# Calculated density, effective electron mass and mean nearest-neighbour distance of crystals that contain cadmium

We calculated the density, effective electron mass and mean nearest-neighbour distance of 15 crystals that contain cadmium. The method was r2SCAN, and the program was VASP. The results are in the table. No calculation was needed for the mean atomic mass. The formula fixed it.

| crystal | mean atomic mass (u) | density (g/cm³) | electron mass (mₑ) | mean nearest-neighbour distance (Å) |
|---|---|---|---|---|
| CdPbSeS (I-4m2) | 107.7 | 7.1 | 0.247 | 2.7480 |
| ZnCdHgSe3 (P3m1) | 102.5 | 6.3 | 0.047 | 2.5594 |
| MgZnCd2Hg2Te6 (C2) | 123.4 | 6.0 | 0.076 | 2.7607 |
| ZnCd4HgTe6 (Pm) | 123.4 | 6.0 | 0.073 | 2.7756 |
| Cd2TeSe (P-4m2) | 107.8 | 5.6 | 0.087 | 2.7186 |
| Cd2As3P (C2) | 80.1 | 5.4 | 0.246 | 2.4437 |
| Cd4TeSe2S (P3m1) | 95.9 | 5.4 | 0.102 | 2.6425 |
| CdPbS2 (P3m1) | 95.9 | 5.3 | 0.424 | 2.6173 |
| CaY4CdSe8 (F-43m) | 81.4 | 4.5 | 0.316 | 2.7729 |
| Mg3CdSi2Ge2N8 (P1) | 31.2 | 4.5 | 0.298 | 1.8607 |
| AlCdSbS (R3m) | 73.3 | 4.4 | 0.158 | 2.4628 |
| Cs2Cd2Br3Cl3 (R-3m) | 83.7 | 4.4 | 0.224 | 2.9145 |
| Mg2CdO3 (R3) | 34.8 | 4.4 | 0.299 | 1.9999 |
| Zn4CdS5 (P3m1) | 53.4 | 4.3 | 0.232 | 2.3487 |
| MgCd2S3 (Imm2) | 57.6 | 3.9 | 0.210 | 2.4780 |

The mean nearest-neighbour distance ranged from 1.8607 Å for Mg3CdSi2Ge2N8 to 2.9145 Å for Cs2Cd2Br3Cl3. We saw a tendency in the table. Where the mean nearest-neighbour distance was larger, the mean atomic mass was mostly higher too. The tendency failed for Cs2Cd2Br3Cl3 and Cd2TeSe. Cs2Cd2Br3Cl3 had a larger mean nearest-neighbour distance (2.9145 Å against 2.7186 Å). But its mean atomic mass of 83.7 u was lower than the 107.8 u of Cd2TeSe. Likewise, CaY4CdSe8 did not follow the pattern when set against ZnCdHgSe3. Its mean nearest-neighbour distance was larger: 2.7729 Å compared with 2.5594 Å. Its mean atomic mass was nevertheless lower: 81.4 u compared with 102.5 u.